Computed electron affinity, minimum direct gap and surface energy relative to the bulk and H2 of films that contain germanium

This table covers 6 films that contain germanium. The electron affinity, minimum direct gap and surface energy relative to the bulk and H2 shown for each were calculated with LDA, with VASP 6.6.1 as the code.

| crystal | crystal structure | film | electron affinity (eV) | minimum direct gap (eV) | surface energy against bulk and H2 (J/m²) |
|---|---|---|---|---|---|
| Si2Ge3Sn(010) | Imm2 | 6.0 Å, H-capped | 3.47 | 1.022 | 0.197 |
| SiGe2(100) | Pmn2_1 | 7.8 Å, H-capped | 3.53 | 1.117 | 0.210 |
| SiGe2Sn(11-20) | P3m1 | 8.2 Å, H-capped | 3.66 | 1.413 | 0.231 |
| SiGe(100) | Pmma | 9.9 Å, H-capped | 3.67 | 1.015 | 0.198 |
| GeSn(10-10) | wurtzite | 7.4 Å, H-capped | 3.85 | 0.815 | 0.330 |
| SiGeSn2(11-20) | R3m | 8.4 Å, H-capped | 3.94 | 0.914 | 0.096 |

We see no clear link between the surface energy relative to the bulk and H2 and the minimum direct gap for these crystals. Of all the crystals listed, GeSn(10-10) has the highest surface energy relative to the bulk and H2 at 0.330 J/m², while SiGeSn2(11-20) has the lowest at 0.096 J/m².